# Table of effective hole mass and density for crystals of four elements

Below are effective hole mass and density of 10 crystals of four elements. All values were calculated in SIESTA with WC.

```
crystal	hole mass (mₑ)	density (g/cm³)
CsPbBr2Cl (P4/mmm)	0.151	4.52
Mg3Hg2SeS4 (R3m)	0.227	4.52
MgZnCdTe3 (P3m1)	0.231	5.01
Mg5HgSe2S4 (P3m1)	0.446	3.41
Sc4AlGa3N8 (Cm)	0.617	5.33
TiSnPb2O6 (R3m)	0.673	8.58
Zn3GaInO6 (R3m)	0.949	6.05
KLaTi2O6 (Fm-3m)	1.184	5.23
Ba2MgB2O6 (R-3m)	1.196	5.11
Zr2HfTiO8 (I-4)	1.549	6.81
```

Where the effective hole mass is larger, the density is mostly higher as well. The trend does not hold for Ba2MgB2O6 and TiSnPb2O6. Ba2MgB2O6 has the larger effective hole mass, 1.196 mₑ against 0.673 mₑ, but its density is lower, 5.11 g/cm³ against 8.58 g/cm³. The mean density is 6.87 g/cm³ among the 3 crystals that contain titanium and 4.85 g/cm³ among the others. Of all entries, TiSnPb2O6 has the highest density and Mg5HgSe2S4 the lowest density, at 8.58 g/cm³ and 3.41 g/cm³.